**Calculated ionisation energy, mean nearest-neighbour distance and minimum direct gap of single layers**

The table lists the ionisation energy, mean nearest-neighbour distance and minimum direct gap of 11 single layers, calculated with LDA in SIESTA 5.4.2.

\begin{tabular}{lrrr}
\hline
crystal & ionisation energy (eV) & mean nearest-neighbour distance (Å) & minimum direct gap (eV) \\
\hline
CuCl & 5.6 & 2.307 & 1.8 \\
Hf3TeSeS4 & 5.7 & 2.553 & 1.2 \\
Sc2TeSe2 & 5.7 & 2.659 & 1.3 \\
Zr3TeSeS4 & 5.8 & 2.580 & 1.0 \\
TiSnSe4 & 5.8 & 2.580 & 0.4 \\
SnBr2 & 6.5 & 2.960 & 2.6 \\
Bi2S3 & 6.5 & 2.774 & 1.4 \\
HfSn2S6 & 6.7 & 2.547 & 1.4 \\
Y2Se3 & 6.9 & 2.763 & 2.4 \\
LiBiCl4 & 7.5 & 2.584 & 3.1 \\
CaCl2 & 8.3 & 2.688 & 5.9 \\
\hline
\end{tabular}

Across the table, the ionisation energy ranged from 5.6 eV for CuCl to 8.3 eV for CaCl2. A higher ionisation energy tended to go with a larger minimum direct gap. Zr3TeSeS4 (ionisation energy 5.8 eV, minimum direct gap 1.0 eV) and CuCl (ionisation energy 5.6 eV, minimum direct gap 1.8 eV) did not fit: the crystal with the higher ionisation energy had the smaller minimum direct gap. The 3 crystals that contain tellurium had a mean ionisation energy of 5.7 eV. The others had a mean of 6.7 eV.